Calculated density of states near the Fermi level and net spin moment per atom of crystals that contain titanium

The table lists the density of states near the Fermi level and net spin moment per atom of 13 crystals that contain titanium, which we calculate with SCAN in VASP. A relaxation with r2SCAN precedes these calculations and fixes the structures. We take the mean atomic mass directly from the formula, not from the calculations.

```
crystal                   mean atomic mass (u)  DOS within 0.2 eV of the Fermi level (states/eV per atom)  net moment per atom (μB)
LaTiAl2O6 (P4/mmm)                        33.7                                                        0.1                     0.100
Ca2TiVO6 (P4/mmm)                         27.5                                                        0.2                     0.100
Sr2TiVO6 (P4/mmm)                         37.0                                                        0.2                     0.100
Ba2TiVO6 (P4/mmm)                         46.9                                                        0.2                     0.100
TiVPb2O6 (P4/mmm)                         60.9                                                        0.2                     0.100
TiTaO4 (I-4m2)                            48.8                                                        0.3                     0.136
Ti2CrN3 (P-3m1)                           31.6                                                        0.4                     0.429
Ti3Cu4 (I4/mmm)                           56.8                                                        0.4                     0.065
TiNbO4 (I-4m2)                            34.1                                                        0.4                     0.111
TiVO4 (I-4m2)                             27.1                                                        0.5                     0.167
TiAl3Co3W (R-3m)                          61.2                                                        0.5                     0.583
TiAl3Co3Mo (R-3m)                         50.2                                                        0.6                     0.601
TiVO3 (cubic perovskite)                  29.4                                                        0.6                     0.600
```

The net spin moment per atom is largest for TiAl3Co3Mo, at 0.601 μB, and smallest for Ti3Cu4, at 0.065 μB. In most cases a larger net spin moment per atom comes with a higher density of states near the Fermi level. LaTiAl2O6 departs from this tendency. Its net spin moment per atom is larger than that of Ti3Cu4 (0.100 μB against 0.065 μB), but its density of states near the Fermi level is lower (0.1 states/eV per atom against 0.4 states/eV per atom). The mean net spin moment per atom is 0.168 μB among the 9 crystals that contain oxygen and 0.419 μB among the others.